**Volume per atom and formation energy of crystals of space group Pmmm, calculated values**

The following table gives volume per atom and formation energy for 9 crystals of space group Pmmm. The values were obtained from PBEsol calculations performed with GPAW.

| crystal | volume per atom (Å³) | formation energy (eV/atom) |
|---|---|---|
| ScTaGa2 | 16.88 | −0.37 |
| LiInS2 | 24.17 | −0.61 |
| Na6SeC | 28.02 | 0.17 |
| Zr2HfNbSi4 | 16.87 | −0.55 |
| Ta2AlIr | 15.88 | −0.42 |
| TaCoNiIr | 12.85 | −0.44 |
| Ti2HgSn | 18.19 | −0.26 |
| FeCoPdPt | 13.11 | −0.09 |
| Cs2GeSnBr4Cl2 | 34.06 | −1.35 |

For these crystals, formation energy and volume per atom vary largely independently of one another.